## Crystals that contain palladium: maximum atomic spin moments

The table lists maximum atomic spin moments for 16 crystals that contain palladium, calculated with r2SCAN in VASP. Relaxation of the structures was done earlier, with PBE+U. The mean atomic mass column comes from the formula, not from the calculations.

| crystal | structure | max. spin moment of an atom (μB) | mean atomic mass (u) |
|---|---|---|---|
| MnPdBi2O6 | C2/c | 4.2 | 68 |
| Ba3CrPdO6 | C2/c | 3.6 | 61 |
| Rb3CoPdO4 | Cmcm | 1.8 | 54 |
| Rb3VPdO4 | Cmcm | 1.6 | 53 |
| Mn3Pd4O6F6 | I-43m | 3.7 | 42 |
| Mn2PdO4 | Pbam | 4.4 | 40 |
| K3NiPdO4 | Cmcm | 0.6 | 38 |
| K3MnPdO4 | Cmcm | 3.6 | 38 |
| Ni3PdF8 | R-3 | 1.8 | 36 |
| Na2Co3PdO6 | C2/m | 2.6 | 35 |
| Ca2VPdO5 | P-1 | 0.8 | 35 |
| V2PdO6 | R3 | 1.3 | 34 |
| MnPdBO4 | Pnma | 3.9 | 34 |
| NaFePdF6 | P4_2nm | 4.2 | 33 |
| Na4CrPdO5 | Cmcm | 2.0 | 30 |
| Li2CrPdO4 | C2/m | 2.8 | 30 |

Maximum atomic spin moment is largest for Mn2PdO4 (4.4 μB) and smallest for K3NiPdO4 (0.6 μB). In this set, maximum atomic spin moment does not follow mean atomic mass in any clear way.